Crystals of space group C2/m: band gaps

Here we collect the band gaps of 13 crystals of space group C2/m. The values come from calculations with PBEsol, run in GPAW. These calculations start from structures relaxed beforehand with PBE. The mean atomic mass is set by the formula of each crystal. The calculations do not affect it.

```
crystal	mean atomic mass (u)	band gap (eV)
Ni3Sn4	93.0	0.00
MgCu2SnSe4	73.2	0.00
Na2CO3	17.7	3.76
TaNb3O8	49.0	0.00
Mg9Zn2CdO12	27.2	2.70
Li2Al3CuO6	21.2	2.25
ZrTiZn2O6	36.6	2.16
Ti2WSnS8	54.6	0.00
Ba2RuPbO6	67.9	0.00
Mg2As2O7	28.2	3.04
NaCrSe2	58.2	0.63
ScGaO3	32.5	3.26
Sc3In2N5	43.5	1.54
```

Crystals that contain tin number 3. On average their band gap is 0.00 eV, against 1.93 eV for the others. In most cases, a larger band gap comes with a lower mean atomic mass. ScGaO3 and Li2Al3CuO6 go against this trend. ScGaO3 has the larger band gap of the two, 3.26 eV against 2.25 eV. Yet its mean atomic mass is higher: 32.5 u against 21.2 u. NaCrSe2 and TaNb3O8 are another exception. NaCrSe2 has the larger band gap, with 0.63 eV against 0.00 eV. Yet its mean atomic mass is higher than that of TaNb3O8, with 58.2 u against 49.0 u. The calculations say nothing about whether these crystals can be made. Some of them exist only on paper.